Palladium-doped crystals and their computed distance to the site's neighbours, density of states near the Fermi level and change in volume per atom

For 11 palladium-doped crystals I ran PBEsol calculations in VASP. The table shows the resulting distance to the site's neighbours, density of states near the Fermi level and change in volume per atom.

| crystal | crystal structure | defect | mean distance to neighbours (Å) | DOS within 0.4 eV of the Fermi level (states/eV per atom) | change in volume (%) |
|---|---|---|---|---|---|
| Al5Ag | C2/m | Pd-doped, cell of 36 atoms | 2.80 | 0.34 | −0.927 |
| Pt2Si | I4/mmm | Pd-doped, cell of 24 atoms | 2.69 | 0.28 | −0.092 |
| Al3Pt2 | P-3m1 | Pd-doped, cell of 30 atoms | 2.69 | 0.19 | −0.039 |
| YIr2 | cubic Laves | Pd-doped, cell of 24 atoms | 2.68 | 0.69 | 0.141 |
| Rh | fcc | Pd-doped, cell of 27 atoms | 2.69 | 1.37 | 0.286 |
| AlNi | CsCl type | Pd-doped, cell of 32 atoms | 2.57 | 0.45 | 0.498 |
| Al2CuRu | Cmme | Pd-doped, cell of 32 atoms | 2.69 | 0.48 | 0.745 |
| CoCu | NiAs type | Pd-doped, cell of 36 atoms | 2.53 | 1.03 | 1.121 |
| Al2Cu | I4/mcm | Pd-doped, cell of 24 atoms | 2.57 | 0.36 | 1.252 |
| Al2CoNi | P2/m | Pd-doped, cell of 32 atoms | 2.64 | 0.73 | 1.300 |
| CoMo3B3 | Cmcm | Pd-doped, cell of 42 atoms | 2.15 | 0.45 | 1.347 |

Crystals with a larger distance to the site's neighbours mostly have a smaller change in volume per atom, though not in every case. One case that doesn't fit is Pd-doped Al2CuRu compared with Pd-doped YIr2. The distance to the site's neighbours of Pd-doped Al2CuRu is 2.69 Å and that of Pd-doped YIr2 is 2.68 Å, but the change in volume per atom of Pd-doped Al2CuRu (0.745 %) is larger than the 0.141 % of Pd-doped YIr2.